Here are 13 crystals that contain cobalt, with their density of states near the Fermi level and net spin moment per atom as calculated with PBE using VASP 6.6.1.

| crystal | DOS within 0.2 eV of the Fermi level (states/eV per atom) | net moment per atom (μB) |
|---|---|---|
| TiNbCoSi2 (I-4m2) | 0.98 | 0.27 |
| Fe2Co2NiPt (P4/mmm) | 0.89 | 1.70 |
| GdCo2Si2 (I4/mmm) | 0.62 | 1.42 |
| Co3Cu2 (Immm) | 1.06 | 0.97 |
| Co2PdIrGe2 (P-6m2) | 0.85 | 0.38 |
| LuCoNiO4 (R3m) | 0.55 | 0.54 |
| Al5CoNi4 (P4/m) | 0.50 | 0.03 |
| Fe2Co (Cmme) | 1.04 | 2.23 |
| Fe3Co7 (P3m1) | 1.10 | 1.84 |
| Co5Cu (P-3m1) | 1.06 | 1.36 |
| Sr2CoWS6 (Fm-3m) | 0.47 | 0.13 |
| FeCoPt (I4mm) | 0.90 | 1.62 |
| Fe5Co3Pt2 (R-3m) | 1.19 | 2.07 |

As a rule, net spin moment per atom and density of states near the Fermi level rise together in this table. Fe2Co2NiPt and Co3Cu2 go against this tendency. Fe2Co2NiPt has the larger net spin moment per atom (1.70 μB against 0.97 μB), yet its density of states near the Fermi level is lower than that of Co3Cu2: 0.89 states/eV per atom compared with 1.06 states/eV per atom. Fe2Co tops the list for net spin moment per atom with 2.23 μB, while Al5CoNi4 comes last with 0.03 μB.